**Crystals of space group P31m that contain sulfur: volume per atom, lattice parameter c and formation energy**

The table below lists volume per atom, lattice parameter c and formation energy for 9 crystals of space group P31m that contain sulfur. All values were calculated at the SevenNet-0 level with SevenNet.

```
crystal	volume per atom (Å³)	c (Å)	formation energy (eV/atom)
Hg6Te3SeS2	32.632	7.41	-0.1513
Cd6Te3SeS2	31.746	7.32	-0.5336
Zn6Te3SeS2	25.377	6.80	-0.5789
Mg3ZnCd2Se3S3	25.369	6.79	-1.0097
ZnCd5S6	25.178	6.77	-0.6637
Mg3Zn2CdSe3S3	24.330	6.69	-1.0325
Pb6Te3SeS2	40.511	6.60	-0.3993
Zn5CdS6	21.135	6.40	-0.7734
Na2SO	18.338	4.95	-1.0064
```

At the upper end of the formation energy range is Hg6Te3SeS2 with −0.1513 eV/atom. At the lower end is Mg3Zn2CdSe3S3 with −1.0325 eV/atom. There is a tendency for the formation energy to be higher in crystals whose volume per atom is larger, with some exceptions. A counterexample is Mg3ZnCd2Se3S3 against Zn5CdS6: its volume per atom is larger (25.369 Å³ against 21.135 Å³), but its formation energy of −1.0097 eV/atom is lower than the −0.7734 eV/atom of Zn5CdS6. One more exception is given by Mg3Zn2CdSe3S3 and Na2SO. Although the volume per atom of Mg3Zn2CdSe3S3 is larger (24.330 Å³ compared with 18.338 Å³), the formation energy of Mg3Zn2CdSe3S3 is lower (−1.0325 eV/atom compared with −1.0064 eV/atom). Along Zn6Te3SeS2 −0.5789 eV/atom, Cd6Te3SeS2 −0.5336 eV/atom, Hg6Te3SeS2 −0.1513 eV/atom, the formation energy grows from one member to the next. The volume per atom of Zn6Te3SeS2 (25.377 Å³) is close to that of Mg3ZnCd2Se3S3 (25.369 Å³), while their formation energies differ markedly: −0.5789 eV/atom against −1.0097 eV/atom.